Below are the volume per atom and Poisson's ratio of 11 crystals of space group P2. All values were calculated with MACE-MPA-0 using MACE 0.3.16.

\begin{tabular}{lrr}
\hline
crystal & volume per atom (Å³) & Poisson's ratio \\
\hline
TiTaVSi6 & 13.8 & 0.216 \\
ZrTaVSi6 & 14.5 & 0.232 \\
HfTaVSi6 & 14.5 & 0.234 \\
Si2GeSn3O12 & 15.0 & 0.246 \\
TaNbBi2O8 & 13.9 & 0.296 \\
Dy2TaNbO8 & 12.6 & 0.310 \\
Zr3HfO8 & 12.9 & 0.313 \\
NiCu3Ir4 & 13.2 & 0.332 \\
ZnCdW2O8 & 12.5 & 0.349 \\
YTaNbInO8 & 12.9 & 0.349 \\
ZrHfNb2O8 & 12.5 & 0.355 \\
\hline
\end{tabular}

Volume per atom and Poisson's ratio tend to move in opposite directions here: a higher Poisson's ratio mostly comes with a smaller volume per atom. Against the tendency, Si2GeSn3O12 has a higher Poisson's ratio than TiTaVSi6 (0.246 against 0.216) and still a volume per atom that is larger, 15.0 Å³ against 13.8 Å³. Averaged over the 4 crystals that contain silicon, the Poisson's ratio is 0.232. For the rest it is 0.329.